Here are 11 films with (001) faces. The mean nearest-neighbour distance and surface energy in each row come from SevenNet-l3i5 calculations run in SevenNet.

| crystal | crystal structure | film | mean nearest-neighbour distance (Å) | surface energy (J/m²) |
|---|---|---|---|---|
| NbS2(001) | rutile | 4.9 Å | 2.372 | 0.782 |
| W2MoSi6(001) | C222 | 13.2 Å | 2.530 | 1.357 |
| ZrO2(001) | P4_2/mnm | 8.2 Å | 2.031 | 1.704 |
| Ni(001) | fcc | 6.9 Å | 2.469 | 2.295 |
| LaTiO3(001) | Pnma | 8.3 Å | 2.029 | 0.902 |
| FeCo(001) | Imma | 11.9 Å | 2.426 | 2.621 |
| CdAg2(001) | Immm | 9.0 Å | 2.905 | 0.819 |
| PtGe(001) | Pnma | 6.2 Å | 2.530 | 0.802 |
| CdSnO3(001) | C2/m | 7.0 Å | 2.072 | 0.836 |
| TiO2(001) | I4_1/amd | 4.8 Å | 1.934 | 0.977 |
| CoPt(001) | P2/m | 19.4 Å | 2.576 | 1.937 |

In this table the surface energy and the mean nearest-neighbour distance show no clear relation.